### Table of density of states near the Fermi level, mean nearest-neighbour distance and work function for films that contain barium

The table lists 11 films that contain barium together with their density of states near the Fermi level, mean nearest-neighbour distance and work function. All values were calculated with PBEsol in Quantum ESPRESSO 7.5.

```
crystal          crystal structure                     film  DOS within 0.2 eV of the Fermi level (states/eV per atom)  mean nearest-neighbour distance (Å)  work function (eV)
Ba2Ca3(110)                      –  10 Å, Ba at the surface                                                      1.565                                 3.80               2.413
BaMn2AsP(101)                    –   7 Å, As at the surface                                                      0.786                                 2.45               4.088
BaSr2La3(11-20)                  –  12 Å, Ba at the surface                                                      2.066                                 3.59               2.346
Ba2LiOsO6(110)               Fm-3m                    8.6 Å                                                      0.482                                 2.05               4.200
Ba4Ca6N5(11-20)                  –   9 Å, Ba at the surface                                                      0.354                                 2.34               2.042
BaMn2P2(101)                     –    7 Å, P at the surface                                                      0.788                                 2.42               3.959
BaHfO2(11-20)                  R3m                    3.7 Å                                                      0.532                                 2.19               2.292
BaCa(110)                CsCl type                   19.6 Å                                                      1.672                                 3.93               2.477
Ba2Ca3Si5(100)                   –  11 Å, Ba at the surface                                                      0.714                                 2.73               2.753
BaSr(010)                     Cmmm                   10.1 Å                                                      1.195                                 4.07               2.580
BaCaSi2(001)                     –   8 Å, Ba at the surface                                                      0.520                                 2.73               2.196
```

Next we compare the mean nearest-neighbour distance with the density of states near the Fermi level. Crystals with a larger mean nearest-neighbour distance mostly have a higher density of states near the Fermi level as well. BaSr(010) and BaSr2La3(11-20) run against this tendency. Although BaSr(010) has the larger mean nearest-neighbour distance (4.07 Å, compared with 3.59 Å for BaSr2La3(11-20)), its density of states near the Fermi level of 1.195 states/eV per atom is lower than the 2.066 states/eV per atom of BaSr2La3(11-20).